Computed maximum atomic spin moment and density of states near the Fermi level of films that contain phosphorus

The following table holds the maximum atomic spin moment and density of states near the Fermi level of 14 films that contain phosphorus. Each value was obtained from an r2SCAN calculation in the unnamed code. The structures used here come from an earlier relaxation with PBEsol.

```
crystal	crystal structure	film	max. spin moment of an atom (μB)	DOS within 0.2 eV of the Fermi level (states/eV per atom)
Mn4BP3(100)	–	10 Å, B at the surface	2.37	0.54
FeP(100)	Pnma	10.2 Å	1.87	0.58
ScMnNi2P2(010)	Pmc2_1	20.6 Å	3.55	0.43
MnP(100)	Pnma	10.3 Å	2.66	0.49
Mn2P(10-10)	P-62m	20.8 Å	3.18	0.66
NaMnP(100)	P4/nmm	7.4 Å	2.94	0.45
Ba3Mn6Sb2P4(101)	–	11 Å, Sb at the surface	3.16	0.59
MnFeP2(010)	Pmn2_1	15.5 Å	2.76	0.55
Mn2PtRuP2(100)	Pmn2_1	5.4 Å	3.70	0.56
Mn2CoNiP2(010)	P2_1/m	6.8 Å	3.48	0.48
Mn4AsP3(100)	–	10 Å, As at the surface	2.86	0.41
BaMn2P2(101)	I4/mmm	10.8 Å	3.02	0.49
MnCoP(010)	Pnma	3.4 Å	3.36	0.72
Mn4P3Te(100)	–	10 Å, Te at the surface	3.04	0.38
```

No clear trend links the maximum atomic spin moment to the density of states near the Fermi level here. The density of states near the Fermi level hardly separates FeP(100) (0.58 states/eV per atom) from Ba3Mn6Sb2P4(101) (0.59 states/eV per atom). The maximum atomic spin moment does, with 1.87 μB against 3.16 μB. Among these crystals, Mn2PtRuP2(100) reaches the largest maximum atomic spin moment. The crystal with the smallest maximum atomic spin moment is FeP(100).